### Table of effective electron mass and mean nearest-neighbour distance for crystals of space group Cmcm

Using the unnamed code with PBEsol, we calculated the effective electron mass and mean nearest-neighbour distance of 14 crystals of space group Cmcm. Here are the numbers.

| crystal | electron mass (mₑ) | mean nearest-neighbour distance (Å) |
|---|---|---|
| KAuS | 0.446 | 2.60 |
| ThZnSe3 | 0.196 | 2.68 |
| ThNaCuS3 | 1.081 | 2.49 |
| ThKCuS3 | 0.962 | 2.54 |
| SrTe2O6 | 1.133 | 2.01 |
| K2PbO3 | 0.450 | 2.26 |
| BiPO4 | 0.535 | 1.69 |
| BaCaSO | 0.663 | 2.49 |
| Al2SnO5 | 0.376 | 1.89 |
| AgC2N3 | 0.391 | 1.33 |
| ThCdSe3 | 0.204 | 2.80 |
| SrZnO2 | 0.307 | 2.11 |
| Cs2PbS3 | 0.832 | 2.84 |
| ThRbCuS3 | 0.960 | 2.56 |

We see no clear link between the mean nearest-neighbour distance and the effective electron mass for these crystals. A good pair to compare is KAuS and ThRbCuS3. Their mean nearest-neighbour distances are close, at 2.60 Å and 2.56 Å, while their effective electron masses are well apart, at 0.446 mₑ and 0.960 mₑ. For the effective electron mass, the range runs from 0.196 mₑ for ThZnSe3 up to 1.133 mₑ for SrTe2O6. Whether all of these crystals can be made is not something these calculations show, and a few exist only on paper.